For 13 crystals that contain sulfur, the mean nearest-neighbour distance, formation energy and density were calculated with PBE+D3(BJ), using VASP, and are collected in the table. Unlike the other columns, the mean atomic mass follows from the formula alone.

```json
[
  {"crystal": "ZrHfTi2S8", "structure": "P2/m", "mean nearest-neighbour distance (Å)": 2.450, "mean atomic mass (u)": 51.8, "formation energy (eV/atom)": -1.52, "density (g/cm³)": 4.33},
  {"crystal": "V2SeS3", "structure": "P-6m2", "mean nearest-neighbour distance (Å)": 2.361, "mean atomic mass (u)": 46.2, "formation energy (eV/atom)": -0.91, "density (g/cm³)": 4.47},
  {"crystal": "Ge3Se2S4", "structure": "P-1", "mean nearest-neighbour distance (Å)": 2.435, "mean atomic mass (u)": 56.0, "formation energy (eV/atom)": -0.28, "density (g/cm³)": 4.58},
  {"crystal": "HfTiS4", "structure": "P2/m", "mean nearest-neighbour distance (Å)": 2.449, "mean atomic mass (u)": 59.1, "formation energy (eV/atom)": -1.53, "density (g/cm³)": 4.96},
  {"crystal": "SiSnTe2S2", "structure": "Pm", "mean nearest-neighbour distance (Å)": 2.512, "mean atomic mass (u)": 77.7, "formation energy (eV/atom)": -0.20, "density (g/cm³)": 5.33},
  {"crystal": "VMoTeS3", "structure": "Pm", "mean nearest-neighbour distance (Å)": 2.406, "mean atomic mass (u)": 61.8, "formation energy (eV/atom)": -0.79, "density (g/cm³)": 5.52},
  {"crystal": "Zr2TeSe2S", "structure": "P3m1", "mean nearest-neighbour distance (Å)": 2.689, "mean atomic mass (u)": 83.3, "formation energy (eV/atom)": -1.15, "density (g/cm³)": 5.59},
  {"crystal": "NbInSe2S2", "structure": "P3m1", "mean nearest-neighbour distance (Å)": 2.578, "mean atomic mass (u)": 71.6, "formation energy (eV/atom)": -0.53, "density (g/cm³)": 5.62},
  {"crystal": "WMo3S8", "structure": "Pmm2", "mean nearest-neighbour distance (Å)": 2.400, "mean atomic mass (u)": 60.7, "formation energy (eV/atom)": -0.99, "density (g/cm³)": 5.82},
  {"crystal": "Mo4TeSe6S", "structure": "Pm", "mean nearest-neighbour distance (Å)": 2.510, "mean atomic mass (u)": 84.8, "formation energy (eV/atom)": -0.66, "density (g/cm³)": 7.04},
  {"crystal": "ReW2MoS8", "structure": "Cm", "mean nearest-neighbour distance (Å)": 2.396, "mean atomic mass (u)": 75.5, "formation energy (eV/atom)": -0.82, "density (g/cm³)": 7.27},
  {"crystal": "TaW2SnSe3S5", "structure": "P3m1", "mean nearest-neighbour distance (Å)": 2.505, "mean atomic mass (u)": 88.7, "formation energy (eV/atom)": -0.62, "density (g/cm³)": 7.45},
  {"crystal": "TiW3Se5S3", "structure": "P3m1", "mean nearest-neighbour distance (Å)": 2.473, "mean atomic mass (u)": 90.9, "formation energy (eV/atom)": -0.78, "density (g/cm³)": 7.89}
]
```

Where the density is higher, the mean atomic mass is usually higher too. Not all crystals follow this pattern. For WMo3S8, the density is 5.82 g/cm³ and thus higher than the 5.33 g/cm³ of SiSnTe2S2, while the mean atomic mass of WMo3S8 (60.7 u) is lower than that of SiSnTe2S2 (77.7 u).

Although its atoms are heavier on average than those of WMo3S8, SiSnTe2S2 is the less dense crystal. Each atom takes up more room (24.2 Å³ against 17.3 Å³), and density is the mean atomic mass divided by the volume per atom. At the top of the range in density stands TiW3Se5S3 with 7.89 g/cm³. At the bottom stands ZrHfTi2S8 with 4.33 g/cm³. Values of mean atomic mass of 61.8 u for VMoTeS3 and 83.3 u for Zr2TeSe2S are found, despite nearly equal values of density of 5.52 g/cm³ and 5.59 g/cm³. The mean density is 7.11 g/cm³ for the 4 crystals that contain tungsten and 5.27 g/cm³ for all others.